### Substitution energy, maximum atomic spin moment and density of states near the Fermi level of point defects in crystals that contain manganese

The table below lists the substitution energy, maximum atomic spin moment and density of states near the Fermi level of 12 point defects in crystals that contain manganese, all calculated with PBE in the unnamed plane-wave code.

| crystal | crystal structure | defect | substitution energy (eV) | max. spin moment of an atom (μB) | DOS within 0.4 eV of the Fermi level (states/eV per atom) |
|---|---|---|---|---|---|
| MnIn2FeO6 | P-6m2 | Hg-doped, cell of 30 atoms | 3.2 | 3.090 | 0.318 |
| VMnB2O6 | R-3 | In-doped, cell of 40 atoms | 1.8 | 3.763 | 0.316 |
| KMn2As2 | I4/mmm | Cu-doped, cell of 25 atoms | 0.4 | 3.147 | 0.564 |
| Ti2MnOs | Heusler | Zn-doped, cell of 32 atoms | 0.2 | 0.481 | 0.676 |
| MnFe6Co | P4/mmm | Ir-doped, cell of 32 atoms | 0.1 | 2.409 | 0.963 |
| LuMnCoSi2 | I-4m2 | Y-doped, cell of 25 atoms | −0.1 | 1.754 | 0.766 |
| MnZn | CsCl type | Al-doped, cell of 32 atoms | −0.2 | 3.328 | 0.663 |
| Mn2NF | R-3m | O-doped, cell of 28 atoms | −0.3 | 3.602 | 0.523 |
| MnCuAs | Pnma | Pt-doped, cell of 24 atoms | −0.5 | 3.586 | 0.607 |
| Mn2HgSn | Pmmm | Al-doped, cell of 32 atoms | −0.6 | 3.485 | 0.663 |
| MnPTe3 | – | Ge-doped, sheet, cell of 30 atoms | −0.6 | 3.916 | 0.474 |
| Mn3PdTe4 | C2/m | Li-doped, cell of 32 atoms | −1.4 | 3.883 | 0.498 |

Crystals with a larger maximum atomic spin moment mostly have a lower density of states near the Fermi level, though not in every case. Compare Pt-doped MnCuAs and Hg-doped MnIn2FeO6: Pt-doped MnCuAs has a maximum atomic spin moment of 3.586 μB and Hg-doped MnIn2FeO6 one of 3.090 μB, so Pt-doped MnCuAs has the larger maximum atomic spin moment. Its density of states near the Fermi level is higher, though: 0.607 states/eV per atom for Pt-doped MnCuAs, 0.318 states/eV per atom for Hg-doped MnIn2FeO6. The maximum atomic spin moment runs from 0.481 μB for Zn-doped Ti2MnOs up to 3.916 μB for Ge-doped MnPTe3. Note on the defects: they are neutral, and atoms are exchanged with the pure elements in the energies.